Band gap and effective hole mass of crystals of four elements

The table below lists the band gap and effective hole mass of 11 crystals of four elements, all calculated with PBEsol in SIESTA. A separate method, HSE06, was used to relax the crystal structures before these calculations were run.

| crystal | structure | band gap (eV) | hole mass (mₑ) |
|---|---|---|---|
| BaSnPbO4 | Cmc2_1 | 2.7 | 1.496 |
| ScTaPb2O6 | I4/m | 2.3 | 0.756 |
| Ba2TaAsO6 | Fm-3m | 2.3 | 0.326 |
| Cs3RbPb4Br12 | Im-3m | 1.6 | 0.154 |
| CsRbPb2Br6 | P4/mmm | 1.6 | 0.152 |
| CsRb3Pb4Br12 | Im-3m | 1.6 | 0.151 |
| AlGa2As2P | Imm2 | 1.4 | 0.175 |
| Zn4CdSe3S2 | R3m | 1.3 | 0.268 |
| Al4Sb2AsP | Cm | 0.8 | 0.222 |
| Nb4Co4Si3Ge | P-43m | 0.8 | 0.539 |
| GaInCu2S4 | I-42m | 0.4 | 0.270 |

The largest band gap in this table is that of BaSnPbO4, 2.7 eV, while the smallest is that of GaInCu2S4, 0.4 eV. In this table, the band gap and the effective hole mass show no clear relation to each other. If we pick out the 3 crystals that contain oxygen, their average band gap is 2.4 eV. For the others, it is 1.2 eV.